Calculated surface energy and mean nearest-neighbour distance are given for 7 films with (110) faces. The calculations used HSE06 and were run in the unnamed code.

| crystal | crystal structure | film | surface energy (J/m²) | mean nearest-neighbour distance (Å) |
|---|---|---|---|---|
| Bi2SeO6(110) | Ccce | 10.7 Å | 0.102 | 1.8734 |
| Cs4TlCl5(110) | I4 | 22.7 Å | 0.147 | 3.3072 |
| NbBiO4(110) | Cmc2_1 | 3.8 Å | 0.307 | 1.9447 |
| In2GeTe(110) | I-42d | 4.5 Å | 0.349 | 2.6845 |
| ZrO2(110) | P2_1/c | 10.9 Å | 1.347 | 2.0359 |
| AlWO4(110) | C2/m | 4.8 Å | 1.353 | 1.8234 |
| Mg2SbN3(110) | Cmc2_1 | 5.1 Å | 1.787 | 1.9552 |

Mg2SbN3(110) has the highest surface energy in this set (1.787 J/m²). The lowest value is that of Bi2SeO6(110) (0.102 J/m²). Within this set, the mean nearest-neighbour distance does not follow the surface energy in any evident way.